**Table of density of states near the Fermi level, change in volume per atom and distance to the site's neighbours for point defects in crystals that contain gold**

Calculations with PBEsol in the unnamed plane-wave code were carried out for 9 point defects in crystals that contain gold, and the resulting density of states near the Fermi level, change in volume per atom and distance to the site's neighbours are collected below.

```
crystal	crystal structure	defect	DOS within 0.4 eV of the Fermi level (states/eV per atom)	change in volume (%)	mean distance to neighbours (Å)
CaAu2Ge2	I4/mmm	Sb-doped, cell of 25 atoms	0.30	2.3	2.783
AlAu4	R-3m	Ge-doped, cell of 35 atoms	0.30	0.4	2.841
Au	fcc	3.7% Ca	0.31	1.4	2.912
Cu5Au3Sn8	P2/m	12.5% Ga	0.34	-2.3	2.681
Hf2Au	I4/mmm	Ti-doped, −0.75% biaxial strain in the (001) plane, cell of 27 atoms	0.50	-0.6	3.021
LaAu	Cmcm	25% Y, −0.5% biaxial strain in the (001) plane	0.82	-2.5	3.114
ThAu	Cmcm	Hf-doped, cell of 24 atoms	0.98	-1.9	2.929
Ta3Au	Pm-3n	Ag-doped, cell of 32 atoms	1.11	0.0	2.891
Ni7Au	Fm-3m	Co-doped, cell of 32 atoms	1.48	-2.0	2.431
```

At the ends of the range of the distance to the site's neighbours stand LaAu with 25% Y (3.114 Å) and Co-doped Ni7Au (2.431 Å). Within this set, the distance to the site's neighbours cannot be inferred from the change in volume per atom, as no clear relation between them is seen.